For 13 crystals of two elements, the formation energy and mean nearest-neighbour distance were calculated at the SevenNet-0+D3(BJ) level in SevenNet. The results are tabulated below. Unlike the other columns, the mean atomic mass came directly from the composition.

```json
[
  {"crystal": "ZrI4 (P2/c)", "formation energy (eV/atom)": -1.276, "mean nearest-neighbour distance (Å)": 2.800, "mean atomic mass (u)": 119.8},
  {"crystal": "IrBr3 (C2/m)", "formation energy (eV/atom)": -0.517, "mean nearest-neighbour distance (Å)": 2.500, "mean atomic mass (u)": 108.0},
  {"crystal": "Sb2Se3 (C2/m)", "formation energy (eV/atom)": -0.279, "mean nearest-neighbour distance (Å)": 2.682, "mean atomic mass (u)": 96.1},
  {"crystal": "GaSe (P6_3mc)", "formation energy (eV/atom)": -0.579, "mean nearest-neighbour distance (Å)": 2.459, "mean atomic mass (u)": 74.3},
  {"crystal": "CdS (rock salt)", "formation energy (eV/atom)": -0.638, "mean nearest-neighbour distance (Å)": 2.717, "mean atomic mass (u)": 72.2},
  {"crystal": "SnS2 (P6_3mc)", "formation energy (eV/atom)": -0.540, "mean nearest-neighbour distance (Å)": 2.580, "mean atomic mass (u)": 60.9},
  {"crystal": "Sn3N4 (P6_3/m)", "formation energy (eV/atom)": 0.144, "mean nearest-neighbour distance (Å)": 2.045, "mean atomic mass (u)": 58.9},
  {"crystal": "BaO2 (I4/mmm)", "formation energy (eV/atom)": -2.016, "mean nearest-neighbour distance (Å)": 1.899, "mean atomic mass (u)": 56.4},
  {"crystal": "ZnP2 (P2_1/c)", "formation energy (eV/atom)": -0.222, "mean nearest-neighbour distance (Å)": 2.230, "mean atomic mass (u)": 42.4},
  {"crystal": "Nb2O5 (Cm)", "formation energy (eV/atom)": -2.489, "mean nearest-neighbour distance (Å)": 1.932, "mean atomic mass (u)": 38.0},
  {"crystal": "GeO2 (Pbcn)", "formation energy (eV/atom)": -1.731, "mean nearest-neighbour distance (Å)": 1.883, "mean atomic mass (u)": 34.9},
  {"crystal": "GeO2 (rutile)", "formation energy (eV/atom)": -1.763, "mean nearest-neighbour distance (Å)": 1.894, "mean atomic mass (u)": 34.9},
  {"crystal": "AlN (wurtzite)", "formation energy (eV/atom)": -1.545, "mean nearest-neighbour distance (Å)": 1.888, "mean atomic mass (u)": 20.5}
]
```

Crystals with a larger mean nearest-neighbour distance generally had a higher mean atomic mass as well. CdS and IrBr3 went against this trend. CdS had the larger mean nearest-neighbour distance of the two (2.717 Å against 2.500 Å), yet its mean atomic mass was lower: 72.2 u against 108.0 u. The largest mean nearest-neighbour distance in the table belonged to ZrI4, at 2.800 Å, and the smallest to GeO2 (Pbcn), at 1.883 Å.